For 17 crystals that contain cadmium, the density and mean nearest-neighbour distance were calculated with HSE06 using VASP 6.6.1, and the results are gathered in the following table. Unlike the other columns, the mean atomic mass is not calculated but simply follows from the formula of each crystal.

```
crystal	density (g/cm³)	mean atomic mass (u)	mean nearest-neighbour distance (Å)
CdSiO3 (R-3c)	6.826	38	1.8970
Zn5CdO6 (R32)	6.082	45	1.9979
CdCu2GeS4 (I-4)	4.528	55	2.3010
MgCd2S3 (Immm)	4.911	58	2.6600
ZnCd5O6 (R32)	6.727	60	2.1414
CdS (P3m1)	4.696	72	2.5500
Ga2CdGeAs4 (I-42m)	5.383	78	2.4693
InCdAgSiSe4 (I-4)	4.869	85	2.6342
ZnCd3TeSe2S (Amm2)	5.330	90	2.5841
InCd2AgSe4 (I-42m)	5.532	95	2.6252
Cd2TeS (I-42d)	5.314	96	2.6344
CdCu2SiTe4 (I-4)	5.686	97	2.5950
Cd5HgSe6 (P31m)	5.873	103	2.6620
AlCdAgTe3 (Cm)	5.390	105	2.6761
InCdSbSe (R3m)	5.512	107	2.7101
AlCdAgHgTe4 (I-4)	6.023	120	2.7071
HgCdTe2 (P3m1)	6.666	142	2.8415
```

The highest density in the table is found for CdSiO3, namely 6.826 g/cm³, and the lowest for CdCu2GeS4, namely 4.528 g/cm³. The mean atomic mass offers little guidance as to the density here, since the two show no clear connection across the table. The mean density is 6.545 g/cm³ among the 3 crystals that contain oxygen and 5.408 g/cm³ among those that do not.